This table gives calculated density and volume per atom for 6 elemental crystals. The calculations used PBE+D2 and were run in VASP.

| crystal | density (g/cm³) | volume per atom (Å³) |
|---|---|---|
| Lu (bcc) | 9.95 | 29.2 |
| Te (P4/nmm) | 6.15 | 34.4 |
| B (Pm-3m) | 2.75 | 6.5 |
| Sr (I4_1/amd) | 3.16 | 46.1 |
| Tm (bcc) | 8.85 | 31.7 |
| Te (R-3m) | 6.80 | 31.1 |

In this set, the volume per atom and the density seem to vary independently of each other. Mean atomic mass over volume per atom gives the density. Using u and Å³, a factor of 1.6605 turns this into g/cm³. By volume per atom, Sr comes out on top with 46.1 Å³ and B at the bottom with 6.5 Å³.